Crystals that contain sodium: calculated volume per atom, elastic constant C44 and Poisson's ratio

For each of 10 crystals that contain sodium, we calculated the volume per atom, elastic constant C44 and Poisson's ratio with PBEsol, using Quantum ESPRESSO.

\begin{tabular}{lrrr}
\hline
crystal & volume per atom (Å³) & C44 (GPa) & Poisson's ratio \\
\hline
NaTaO2 (P6\_3/mmc) & 10.83 & 81 & 0.22 \\
NaInF4 (R-3m) & 12.79 & 32 & 0.32 \\
Ba2NaClO6 (Fm-3m) & 12.92 & 57 & 0.26 \\
NaYO2 (R-3m) & 13.70 & 35 & 0.24 \\
NaH (rock salt) & 13.75 & 22 & 0.17 \\
NaLiS (P4/nmm) & 17.25 & 25 & 0.23 \\
NaAuSe (P6\_3/mmc) & 22.60 & 8 & 0.37 \\
NaHg2 (P6/mmm) & 23.36 & 10 & 0.32 \\
NaLiTe (P4/nmm) & 24.45 & 14 & 0.25 \\
CsNa2 (P6\_3/mmc) & 54.08 & 2 & 0.26 \\
\hline
\end{tabular}

Sorting the table by elastic constant C44 shows the volume per atom mostly decreasing as the elastic constant C44 increases. The trend has exceptions. NaLiTe has a higher elastic constant C44 than NaAuSe (14 GPa against 8 GPa), yet its volume per atom, 24.45 Å³, is larger than that of NaAuSe, 22.60 Å³.